Density and lattice parameter a of crystals of space group R3 that contain oxygen

The table below lists the density and lattice parameter a of 10 crystals of space group R3 that contain oxygen, all calculated with r2SCAN+rVV10 in the unnamed plane-wave code.

```
crystal,density (g/cm³),a (Å)
LaGaB2O6,4.745,4.951
Cd2SiGeO6,6.521,4.990
YAl3O6,4.630,5.013
Li2BiPO6,5.818,5.037
TiZn2GeO6,5.899,5.038
LaAl2GaO6,5.760,5.167
HfTiZn2O6,6.987,5.173
TiZn2SnO6,6.062,5.181
TiZn2PbO6,7.197,5.250
YIn3O6,6.718,5.562
```

The highest density in the table belongs to TiZn2PbO6 (7.197 g/cm³), the lowest to YAl3O6 (4.630 g/cm³). Crystals with a larger lattice parameter a tend to have a higher density as well, though the rule is not without exceptions. The tendency does not hold for LaAl2GaO6 and Cd2SiGeO6. Here the crystal with the larger lattice parameter a, LaAl2GaO6 (5.167 Å against 4.990 Å), has the lower density: 5.760 g/cm³ against 6.521 g/cm³. Along the series TiZn2GeO6 5.899 g/cm³, TiZn2SnO6 6.062 g/cm³, TiZn2PbO6 7.197 g/cm³, in which a single element moves down its group, the density goes up with every step. In lattice parameter a, Cd2SiGeO6 and YAl3O6 are almost alike, at 4.990 Å and 5.013 Å. In density they are not: Cd2SiGeO6 has 6.521 g/cm³, YAl3O6 has 4.630 g/cm³. It should be kept in mind that such calculations say nothing about whether each of these crystals can actually be made. Some of them exist only on paper.